**Crystals of space group P4/mmm that contain silver: density and volume per atom**

Below are 12 crystals of space group P4/mmm that contain silver. Their density and volume per atom were calculated with PBE. The program was SIESTA 5.4.2. The mean atomic mass is not a result of the calculations. It follows from the formula.

```
crystal     density (g/cm³)  volume per atom (Å³)  mean atomic mass (u)
Zn5Ni4Ag              8.689                 12.80                    67
TaCo2Ag              12.298                 13.73                   102
TiAl2Ag               5.321                 16.36                    52
AgPt                 15.116                 16.64                   151
Mg2AgPd               6.223                 17.54                    66
Ag6AsP                8.888                 17.59                    94
MgCdAg2               7.710                 18.98                    88
MgScAg2               6.035                 19.61                    71
Ag2BrCl               6.341                 21.68                    83
AgSb                  8.218                 23.20                   115
KAg                   3.648                 33.45                    73
Rb2AgBiCl6            3.398                 34.23                    70
```

No crystal in the table has a density above that of AgPt, which is 15.116 g/cm³. No crystal has one below that of Rb2AgBiCl6, which is 3.398 g/cm³. As a rule, a higher density goes with a higher mean atomic mass in this table. An exception is Zn5Ni4Ag. Its density of 8.689 g/cm³ is higher than the 6.341 g/cm³ of Ag2BrCl. Its mean atomic mass of 67 u is lower than the 83 u of Ag2BrCl. The atoms of Ag2BrCl are heavier than those of Zn5Ni4Ag. Yet Ag2BrCl has the lower density. The reason is the volume per atom: 21.68 Å³ for Ag2BrCl, 12.80 Å³ for Zn5Ni4Ag. The extra volume more than makes up for the heavier atoms.